**Table of densities of states near the Fermi level for crystals of three elements**

Here we collect the densities of states near the Fermi level of 8 crystals of three elements. The values come from calculations with PBEsol, run in PySCF 2.15.1. The mean atomic mass comes from the chemical formula, not from the calculations.

```
crystal	DOS within 0.2 eV of the Fermi level (states/eV per atom)	mean atomic mass (u)
Cs2WCl6 (Fm-3m)	1.313	74
ZnFe3C (Pm-3m)	0.681	49
Re2SiGe (P2_1)	0.677	118
In2AuP3 (P3m1)	0.482	87
NbWMo (P3m1)	0.481	124
Al3GaNi4 (P4/mmm)	0.421	48
ScTi3N4 (Pm-3m)	0.388	31
SiGe2Pb (R3m)	0.138	95
```

Cs2WCl6 has the highest density of states near the Fermi level in the table, 1.313 states/eV per atom. SiGe2Pb has the lowest, 0.138 states/eV per atom. In this set, the mean atomic mass does not follow the density of states near the Fermi level in any clear way.